Computed minimum optical phonon frequency and density of states near the Fermi level of selected crystals that contain germanium

Table contents: minimum optical phonon frequency and density of states near the Fermi level of 6 crystals that contain germanium, from HISS calculations performed with the unnamed code.

| crystal | min. optical phonon at Γ (cm⁻¹) | DOS within 0.2 eV of the Fermi level (states/eV per atom) |
|---|---|---|
| Pt4SiGe (P4/mmm) | 74.0 | 0.188 |
| Pd4SiGe (P4/mmm) | 92.3 | 0.217 |
| BaGe2 (CdI2 type) | 102.7 | 0.067 |
| TiGe (NiAs type) | 168.1 | 0.243 |
| CoGe2 (fluorite) | 188.8 | 0.345 |
| LiCo2Ge (Heusler) | 277.9 | 0.234 |

Crystals with a higher minimum optical phonon frequency tend to have a higher density of states near the Fermi level. Compared with Pt4SiGe, BaGe2 has a higher minimum optical phonon frequency (102.7 cm⁻¹ against 74.0 cm⁻¹), while its density of states near the Fermi level is lower (0.067 states/eV per atom against 0.188 states/eV per atom). The density of states near the Fermi level ranges from 0.067 states/eV per atom for BaGe2 to 0.345 states/eV per atom for CoGe2.